**Calculated bulk modulus, shear modulus and mean nearest-neighbour distance of crystals that contain aluminium**

The bulk modulus, shear modulus and mean nearest-neighbour distance reported here for 8 crystals that contain aluminium are calculated values. I obtained them with r2SCAN, as implemented in VASP 6.6.1, and list them in the table. These calculations leave open whether each crystal can be made. Some of the structures exist only on paper.

```
crystal,structure,bulk modulus (GPa),shear modulus (GPa),mean nearest-neighbour distance (Å)
Al2InSb3,Imm2,52,28.9,2.697
AlGa2Cd3As3Se3,Cm,61,28.5,2.495
AlIn2P3,I-4m2,76,39.4,2.467
Al3AsP2,Imm2,86,49.9,2.382
Al2CuAgO4,P-6m2,182,71.9,1.918
MgAl4PbO8,F-43m,184,46.8,1.966
Mg2Al3GaO8,R-3m,200,102.5,1.927
AlN,rock salt,278,243.5,2.017
```

On the whole, the bulk modulus falls as the mean nearest-neighbour distance rises: where the mean nearest-neighbour distance is larger, the bulk modulus is mostly lower. The trend breaks down for AlN relative to Al2CuAgO4. Its mean nearest-neighbour distance is larger, at 2.017 Å against 1.918 Å, but its bulk modulus is higher, at 278 GPa against 182 GPa. The calculated mean nearest-neighbour distance is smallest for Al2CuAgO4, with 1.918 Å, and largest for Al2InSb3, with 2.697 Å.